**Point defects in crystals that contain titanium: maximum atomic spin moment and maximum gap near the Fermi level**

This table gives calculated values of the maximum atomic spin moment and maximum gap near the Fermi level for 7 point defects in crystals that contain titanium, with every calculation done in GPAW 26.7.0 at the RPBE level. For the structures, I used geometries that had been relaxed earlier with PBE.

| crystal | crystal structure | defect | max. spin moment of an atom (μB) | max. gap near the Fermi level (eV) |
|---|---|---|---|---|
| Li4TiO4 | Cmcm | Sb-doped, cell of 36 atoms | 0.2 | 2.105 |
| TiCl3 | – | 12.5% Sn, sheet | 0.8 | 1.201 |
| TiGeO4 | Pnc2 | Al-doped, cell of 24 atoms | 0.1 | 2.382 |
| TiMoBi2O8 | C2 | Ti-on-Bi antisite (site 2 of 2), cell of 24 atoms | 0.5 | 1.711 |
| Hf2TiVO8 | P2/m | V-on-Hf antisite, cell of 24 atoms | 1.0 | 0.957 |
| SrTiO3 | cubic perovskite | Sr vacancy, cell of 39 atoms | 0.0 | 2.024 |
| TiSi2O6 | C2 | 16.7% P | 0.3 | 0.882 |

Of all the crystals in the table, Al-doped TiGeO4 has the largest maximum gap near the Fermi level at 2.382 eV, while TiSi2O6 with 16.7% P has the smallest maximum gap near the Fermi level at 0.882 eV. In most cases, the crystals with a larger maximum gap near the Fermi level are the ones whose maximum atomic spin moment is smaller, so the two properties tend to change in opposite directions. One exception can be seen when comparing TiCl3 with 12.5% Sn with TiSi2O6 with 16.7% P. Although TiCl3 with 12.5% Sn has the larger maximum gap near the Fermi level (1.201 eV against 0.882 eV), its maximum atomic spin moment of 0.8 μB is larger than that of TiSi2O6 with 16.7% P, which is 0.3 μB.